**Results for films with (11-20) faces that contain chlorine: surface energy, ionisation energy, electron affinity and mean nearest-neighbour distance**

Using VASP with PBEsol, we computed the surface energy, ionisation energy, electron affinity and mean nearest-neighbour distance of 10 films with (11-20) faces that contain chlorine. The table gives the values.

| crystal | crystal structure | film | surface energy (J/m²) | ionisation energy (eV) | electron affinity (eV) | mean nearest-neighbour distance (Å) |
|---|---|---|---|---|---|---|
| Ba2TlPCl2(11-20) | P-6m2 | 6.7 Å | 0.433 | 2.76 | 2.6 | 2.96 |
| Ba2PCl(11-20) | R-3m | 9.2 Å | 0.601 | 2.99 | 1.8 | 3.03 |
| Ca2SbCl(11-20) | P3m1 | 6.9 Å | 0.540 | 3.89 | 2.9 | 2.80 |
| Mg2PCl(11-20) | P-6m2 | 6.7 Å | 0.355 | 4.92 | 3.3 | 2.53 |
| Cd2AsCl(11-20) | R3m | 6.6 Å | 0.195 | 5.37 | 4.0 | 2.53 |
| Mg2AsCl(11-20) | R3m | 4.4 Å | 0.326 | 5.38 | 3.7 | 2.46 |
| Na4TlBrCl4(11-20) | R-3m | 6.1 Å | 0.300 | 5.44 | 2.7 | 2.81 |
| Ag2BrCl(11-20) | R-3m | 7.9 Å | 0.339 | 5.64 | 4.7 | 2.63 |
| Cd2PCl(11-20) | P3m1 | 4.3 Å | 0.187 | 5.72 | 3.8 | 2.46 |
| LiAg2BrCl2(11-20) | P3m1 | 5.8 Å | 0.106 | 6.38 | 4.3 | 2.46 |

Of the crystals in the table, Ag2BrCl(11-20) had the largest electron affinity (4.7 eV) and Ba2PCl(11-20) the smallest electron affinity (1.8 eV). As a tendency, a larger electron affinity went with a higher ionisation energy in this table. The trend did not hold for Mg2PCl(11-20) and Na4TlBrCl4(11-20): Mg2PCl(11-20) had the larger electron affinity (3.3 eV, against 2.7 eV for Na4TlBrCl4(11-20)), but its ionisation energy, 4.92 eV, was lower than that of Na4TlBrCl4(11-20), 5.44 eV. The mean electron affinity was 2.9 eV among the 4 crystals that contain phosphorus and 3.7 eV among the rest.